Listed below are 8 crystals that contain samarium together with their degree of spin polarisation near the Fermi level, net spin moment per atom and density of states near the Fermi level, as calculated with PBE using VASP 6.6.1.

| crystal | structure | degree of spin polarisation (%) | net moment per atom (μB) | DOS within 0.2 eV of the Fermi level (states/eV per atom) |
|---|---|---|---|---|
| SmGa3Ag | I-4m2 | 81.31 | 1.165 | 1.807 |
| SmAuSi | P4/nmm | 76.54 | 1.935 | 2.745 |
| SrSm | R-3m | 80.01 | 3.275 | 4.500 |
| SmGa3Au | I-4m2 | 81.06 | 1.161 | 1.786 |
| LaSm | R-3m | 64.89 | 3.303 | 4.414 |
| SmO | rock salt | 95.71 | 2.945 | 3.366 |
| SmGa3Pd | I-4m2 | 74.36 | 1.172 | 1.909 |
| SmGa3Cu | I-4m2 | 80.87 | 1.161 | 1.797 |

In general, a higher density of states near the Fermi level goes with a larger net spin moment per atom, although the trend is not strict. The comparison of SrSm with LaSm departs from the trend: the density of states near the Fermi level is 4.500 states/eV per atom for SrSm and 4.414 states/eV per atom for LaSm, but the net spin moment per atom is 3.275 μB and 3.303 μB, so SrSm has the smaller value. Of the crystals in the table, 4 contain gallium. Their mean net spin moment per atom is 1.165 μB, against 2.865 μB for the others. The series SmGa3Cu 1.161 μB, SmGa3Ag 1.165 μB, SmGa3Au 1.161 μB differs in only one element, taken from successive rows of the same group. The net spin moment per atom shows no steady trend along it.